Calculated formation energy, density and volume per atom of crystals of space group Cmmm

The following table gives formation energy, density and volume per atom for 10 crystals of space group Cmmm. Each value is a calculated one. The method is RPBE, and the program is VASP 6.6.1.

```
crystal    formation energy (eV/atom)  density (g/cm³)  volume per atom (Å³)
AgMo                            0.525            10.04                16.850
TaAg                            0.373            13.09                18.323
BiSbN2Cl2                       0.386             5.65                21.063
TiVSi2                         -0.379             4.57                14.080
NbBiN2Cl2                      -0.227             5.63                19.709
BaSrHf2O6                      -3.203             7.62                14.767
TaBiN2Cl2                      -0.278             6.86                19.736
AgW                             0.685            14.07                17.217
ZrHf                            0.112             9.65                23.205
AgRe                            0.710            14.76                16.547
```

There is a trend between the formation energy and the density. Crystals with a higher formation energy mostly show a higher density. NbBiN2Cl2 and BaSrHf2O6 break the pattern. The formation energy is -0.227 eV/atom for NbBiN2Cl2 and -3.203 eV/atom for BaSrHf2O6. The density is 5.63 g/cm³ for NbBiN2Cl2 and 7.62 g/cm³ for BaSrHf2O6, so that of NbBiN2Cl2 is lower. Among these crystals, 4 contain silver. Their mean density is 12.99 g/cm³. For the rest it is 6.66 g/cm³.

Measured volumes are usually slightly smaller than those from RPBE. Densities from RPBE are thus slightly too low. These calculations do not show whether all of these crystals can be made. Some exist only on paper.